### Table of band gap, work function and mean nearest-neighbour distance: sheets that contain bromine

Each row gives the calculated band gap, work function and mean nearest-neighbour distance of one of 7 sheets that contain bromine (PBE+D3(BJ), GPAW 26.7.0).

```
crystal                     form  band gap (eV)  work function (eV)  mean nearest-neighbour distance (Å)
GaCBr       parallel, Br over Ga          0.000               5.453                               2.0751
ZrTiAs2Br2              2 layers          0.000               4.880                               2.5867
Ta3Br8              single layer          0.000               4.059                               2.6301
TiBr3                   2 layers          0.000               4.938                               2.5450
LaBr2               single layer          0.000               4.045                               3.0436
YCBr                single layer          0.000               4.541                               2.1742
TiBrO               single layer          0.000               4.766                               2.1809
```

The largest mean nearest-neighbour distance belongs to LaBr2 (3.0436 Å), the smallest to GaCBr (2.0751 Å). Broadly, mean nearest-neighbour distance and work function run opposite, so a larger mean nearest-neighbour distance usually means a smaller work function. ZrTiAs2Br2 goes against this: its mean nearest-neighbour distance is larger than that of YCBr (2.5867 Å against 2.1742 Å), yet its work function is larger (4.880 eV against 4.541 eV).